# A table of outward shift of the neighbours and maximum shift of a host atom for boron vacancies

For this table we took 8 boron vacancies and ran PET-OMat-S calculations in UPET to get their outward shift of the neighbours and maximum shift of a host atom.

```
crystal  crystal structure                                                               defect  mean outward shift of neighbours (Å)  max. shift of a host atom (Å)
Li3BN2            I4_1/amd                                          B vacancy, cell of 23 atoms                                  −0.7                          0.966
GaBBi2                P3m1                                          B vacancy, cell of 35 atoms                                  −0.1                          0.454
MnB2                P6/mmm                                          B vacancy, cell of 23 atoms                                  −0.1                          0.059
BP             zinc blende                                          B vacancy, cell of 53 atoms                                   0.0                          0.013
TiNbB4              P6/mmm                                          B vacancy, cell of 53 atoms                                   0.0                          0.057
Al2BN3                   –                                   B vacancy, sheet, cell of 23 atoms                                   0.1                          0.740
AlBN2                   Cm                            B vacancy (site 1 of 2), cell of 31 atoms                                   0.2                          0.321
YB2                 P6/mmm  B vacancy, −1% biaxial strain in the (0001) plane, cell of 35 atoms                                   0.3                          0.268
```

The largest maximum shift of a host atom in the table belonged to the B vacancy in Li3BN2 (0.966 Å), and the smallest maximum shift of a host atom belonged to the B vacancy in BP (0.013 Å). Knowing the outward shift of the neighbours of a crystal in this set told us little about its maximum shift of a host atom.